Calculated quantities: outward shift of the neighbours and defect formation energy. Set: 13 magnesium vacancies. Method: SevenNet-0. Program: SevenNet 0.13.0.

```
crystal     crystal structure                                                                 defect  mean outward shift of neighbours (Å)  defect formation energy (eV)
Mg5Hg3               P6_3/mcm                             Mg vacancy (8-fold site), cell of 31 atoms                                -0.058                         0.206
MgAl2                    Cmcm                                           Mg vacancy, cell of 35 atoms                                -0.092                         0.426
MgTe                 wurtzite                                           Mg vacancy, cell of 35 atoms                                -0.195                         0.436
MgSiAs2                  R-3m                                           Mg vacancy, cell of 51 atoms                                 0.054                         0.710
MgAlB4                   Immm                                           Mg vacancy, cell of 23 atoms                                -0.027                         1.033
MgF2                 P4_2/mnm                                           Mg vacancy, cell of 23 atoms                                 0.163                         1.774
MgMnTe2                  P3m1                             Mg vacancy (site 1 of 3), cell of 35 atoms                                -0.171                         2.106
Mg2HgTe2Se              I-4m2  Mg vacancy, +2.4% biaxial strain in the (001) plane, cell of 29 atoms                                -0.068                         2.710
MgS                      P3m1                             Mg vacancy (site 6 of 8), cell of 63 atoms                                 0.174                         5.223
Mg5ZnO6                    Cm                             Mg vacancy (site 5 of 5), cell of 35 atoms                                 0.193                         7.188
MgZnO2                  P-4m2                                           Mg vacancy, cell of 63 atoms                                 0.284                         7.337
MgCdF4                   Cmmm  Mg vacancy, +1.5% biaxial strain in the (010) plane, cell of 23 atoms                                 0.259                        11.545
Mg3CdF8                  P2/m                             Mg vacancy (site 2 of 2), cell of 23 atoms                                 0.213                        12.040
```

The largest value of outward shift of the neighbours is found for the Mg vacancy in MgZnO2, the smallest for the Mg vacancy in MgTe. The two values are 0.284 Å and -0.195 Å. In general, where the defect formation energy is higher, the outward shift of the neighbours is larger too. The tendency does not hold for the Mg vacancy in MgMnTe2 compared with the Mg vacancy in Mg5Hg3. Although the defect formation energy of the Mg vacancy in MgMnTe2 is higher (2.106 eV against 0.206 eV), its outward shift of the neighbours, -0.171 Å, is smaller than the -0.058 Å of the Mg vacancy in Mg5Hg3. The Mg vacancy in Mg2HgTe2Se and the Mg vacancy in MgSiAs2 also run counter to the tendency. Of the two, the Mg vacancy in Mg2HgTe2Se has the higher defect formation energy (2.710 eV versus 0.710 eV), while its outward shift of the neighbours is smaller (-0.068 Å versus 0.054 Å).

Defect energies are for neutral defects and for atoms exchanged with the pure elements.